### Point defects in crystals that contain zirconium: defect formation energy and outward shift of the neighbours

The table below lists defect formation energy and outward shift of the neighbours for 14 point defects in crystals that contain zirconium, calculated with LDA in VASP.

\begin{tabular}{lrrrr}
\hline
crystal & crystal structure & defect & defect formation energy (eV) & mean outward shift of neighbours (Å) \\
\hline
Zr4HfCN4 & R-3m & Zr vacancy (next to 6 N), cell of 29 atoms & 3.91 & 0.093 \\
ZrHfAl & Ima2 & Hf-on-Zr antisite, cell of 24 atoms & 0.10 & -0.005 \\
ZrHfTa2Si4 & Pmm2 & Hf-on-Ta antisite (site 1 of 2), cell of 32 atoms & -0.27 & 0.034 \\
ZrTiN2 & R-3m & Zr-on-Ti antisite, cell of 28 atoms & 0.16 & 0.060 \\
ZrHf3O8 & P2/m & O vacancy (site 2 of 4), cell of 23 atoms & 7.54 & -0.001 \\
Zr3NbO8 & Pmm2 & O vacancy (site 2 of 6), cell of 23 atoms & 5.89 & -0.075 \\
ZrHfAl4C5 & R3m & Hf-on-Al antisite (site 1 of 4), cell of 33 atoms & -0.54 & 0.072 \\
ZrSnS4 & Imma & S-on-Sn antisite, cell of 24 atoms & 2.03 & -0.089 \\
ZrHfNi2Sn2 & R3m & Zr-on-Ni antisite (next to 1 Hf, 4 Sn and 3 Zr), cell of 24 atoms & 6.19 & 0.154 \\
ZrBeSi & Cmcm & Si vacancy, +0.75\% biaxial strain in the (10-10) plane, cell of 23 atoms & 3.95 & -0.123 \\
ZrHf2CN2 & Imm2 & Zr vacancy, −1\% biaxial strain in the (001) plane, cell of 29 atoms & 4.80 & 0.082 \\
Ba2ZrTiO6 & Fm-3m & Zr vacancy, cell of 39 atoms & 16.16 & 0.102 \\
Sr3ZrTi2O9 & P-3m1 & Ti vacancy, cell of 29 atoms & 16.79 & 0.058 \\
ZrTiN & Pmn2\_1 & Zr vacancy, cell of 23 atoms & 3.89 & 0.050 \\
\hline
\end{tabular}

The defect formation energy of the Ti vacancy in Sr3ZrTi2O9 is the highest in the set (16.79 eV), and that of the Hf-on-Al antisite in ZrHfAl4C5 is the lowest (-0.54 eV). Outward shift of the neighbours and defect formation energy show no clear relation in this table. Splitting the table, the 4 crystals that contain oxygen average 11.59 eV in defect formation energy, against 2.42 eV for all others.